## Calculated density of states near the Fermi level, mean nearest-neighbour distance and surface energy of films with (001) faces that contain phosphorus

The table covers 14 films with (001) faces that contain phosphorus. Its columns give the density of states near the Fermi level, mean nearest-neighbour distance and surface energy. Every value comes from a calculation with PBEsol in VASP.

```
crystal      crystal structure    film  DOS within 0.2 eV of the Fermi level (states/eV per atom)  mean nearest-neighbour distance (Å)  surface energy (J/m²)
Co2P(001)                 Pnma   6.5 Å                                                       1.35                                2.168                    2.3
CoP(001)                  Pnma  10.9 Å                                                       0.41                                2.177                    1.8
NiP(001)                  Pbca   8.9 Å                                                       0.40                                2.193                    1.3
MoP4(001)                 C2/c  10.8 Å                                                       0.30                                2.221                    1.2
TaP4(001)                 C2/c   8.3 Å                                                       0.44                                2.238                    1.2
CoWP(001)                 Pnma  13.4 Å                                                       0.67                                2.240                    2.8
NbPS(001)                 Immm  11.9 Å                                                       0.32                                2.435                    1.4
WP(001)                   Pnma  12.5 Å                                                       0.51                                2.444                    2.5
GaAlP2(001)               Pmmn  14.4 Å                                                       0.38                                2.477                    0.7
GaP(001)             rock salt   7.6 Å                                                       0.54                                2.512                    0.6
ScP(001)             rock salt  10.5 Å                                                       0.14                                2.593                    0.9
InP(001)             rock salt  10.9 Å                                                       0.47                                2.683                    0.4
ErP(001)             rock salt   5.6 Å                                                       3.19                                2.778                    0.7
GdP(001)             rock salt  11.3 Å                                                       0.09                                2.792                    0.8
```

The surface energy tends to fall as the mean nearest-neighbour distance rises. It is mostly lower where the mean nearest-neighbour distance is larger. Check WP(001) and NiP(001) for yourself. WP(001) has the larger mean nearest-neighbour distance (2.444 Å, against 2.193 Å for NiP(001)), yet its surface energy (2.5 J/m²) is higher than that of NiP(001) (1.3 J/m²). Another counterexample is CoWP(001) compared with CoP(001). CoWP(001) has the larger mean nearest-neighbour distance (2.240 Å vs. 2.177 Å). Its surface energy is higher (2.8 J/m² vs. 1.8 J/m²).